**The minimum optical phonon frequency, Poisson's ratio, Young's modulus and longitudinal speed of sound of crystals of four elements**

This table gives calculated values of the minimum optical phonon frequency, Poisson's ratio, Young's modulus and longitudinal speed of sound for 10 crystals of four elements. The calculations were carried out with PBE+D4 in CP2K.

```
crystal,structure,min. optical phonon at Γ (cm⁻¹),Poisson's ratio,Young's modulus (GPa),longitudinal speed of sound (km/s)
CdHgTeS,Pmm2,23.63,0.3918,30.6,3.1
BaInIO2,Cmcm,53.02,0.2959,41.2,3.2
In3SbAsP,Cm,41.41,0.2965,63.9,4.0
Zn3HgSe2S2,P3m1,26.51,0.3337,63.1,4.1
In4SbAsP2,P-4m2,49.93,0.3024,65.3,4.1
Al3InSb2As2,Amm2,34.06,0.2739,78.8,4.7
AlBBiAs,P3m1,57.40,0.2254,118.7,4.7
AlIn2AsP2,P3m1,43.33,0.2848,85.9,5.1
Al3BSb2As2,Amm2,43.66,0.2585,100.8,5.3
Al3SbAsP,Cm,75.78,0.2635,98.7,5.8
```

The Poisson's ratio ranges from 0.2254 for AlBBiAs to 0.3918 for CdHgTeS. The Poisson's ratio and the Young's modulus tend to move in opposite directions: most crystals with a higher Poisson's ratio have a lower Young's modulus. A case that does not fit is that of In4SbAsP2 and BaInIO2. The Poisson's ratio is 0.3024 for In4SbAsP2 and 0.2959 for BaInIO2, and the Young's modulus is 65.3 GPa and 41.2 GPa, so the crystal with the higher Poisson's ratio here has the higher Young's modulus. The mean Poisson's ratio is 0.2721 among the 7 crystals that contain arsenic and 0.3405 among those that do not.